For 6 films with (001) faces, we calculated the maximum atomic spin moment and mean nearest-neighbour distance with LDA, using SIESTA. The results are collected in the table.

\begin{tabular}{lrrrr}
\hline
crystal & crystal structure & film & max. spin moment of an atom (μB) & mean nearest-neighbour distance (Å) \\
\hline
CrGeTe2(001) & Pnnm & 8.1 Å & 3.793 & 2.72 \\
MnAu2(001) & I4/mmm & 8.7 Å & 3.828 & 2.71 \\
Fe4Co(001) & I4/mmm & 21.1 Å & 2.898 & 2.38 \\
Co3Se4(001) & C2/m & 10.6 Å & 0.004 & 2.28 \\
Sr2CrO4(001) & I4/mmm & 18.8 Å & 1.544 & 2.06 \\
VO2(001) & P4\_2/mnm & 5.6 Å & 0.958 & 1.77 \\
\hline
\end{tabular}

The largest mean nearest-neighbour distance in the table belongs to CrGeTe2(001) and the smallest mean nearest-neighbour distance to VO2(001). On the whole, the maximum atomic spin moment rises with the mean nearest-neighbour distance: where the mean nearest-neighbour distance is larger, the maximum atomic spin moment is mostly larger too. One exception is CrGeTe2(001), whose mean nearest-neighbour distance of 2.72 Å is larger than the 2.71 Å of MnAu2(001), whilst its maximum atomic spin moment, 3.793 μB, is smaller than 3.828 μB.